# Computed net spin moments per atom for crystals of three elements

For 8 crystals of three elements, we calculated the net spin moments per atom with WC, using SIESTA, and the results are collected in the table below. The calculations start from structures that had already been relaxed with PBEsol. The mean atomic mass in the table is not a calculated result, but follows directly from the chemical formula.

| crystal | structure | net moment per atom (μB) | mean atomic mass (u) |
|---|---|---|---|
| Fe7Ni2W | Amm2 | 1.54 | 69.2 |
| Cs2MnS2 | Ibam | 1.00 | 77.0 |
| LaCrGe2 | Cmcm | 0.86 | 84.0 |
| BaMnO3 | P6_3mc | 0.60 | 48.1 |
| Fe2SiGe | P-6m2 | 0.59 | 53.1 |
| HfVO4 | P-4m2 | 0.17 | 48.9 |
| TiVO4 | P-42_1m | 0.17 | 27.1 |
| MnAlFe2 | Heusler | 0.00 | 48.4 |

Among these crystals, Fe7Ni2W has the largest net spin moment per atom at 1.54 μB, while MnAlFe2 has the smallest at 0.00 μB. In general, the mean atomic mass is higher where the net spin moment per atom is larger, although the trend is not strict. Compare Fe7Ni2W with LaCrGe2. The net spin moment per atom is larger for Fe7Ni2W (1.54 μB against 0.86 μB), but the mean atomic mass of Fe7Ni2W is lower (69.2 u against 84.0 u). BaMnO3 and HfVO4 likewise do not follow the pattern: with a net spin moment per atom of 0.60 μB, BaMnO3 lies above HfVO4 at 0.17 μB, but the mean atomic mass of BaMnO3, 48.1 u, is lower than the 48.9 u found for HfVO4. The mean net spin moment per atom is 0.31 μB among the 3 crystals that contain oxygen and 0.80 μB among the rest.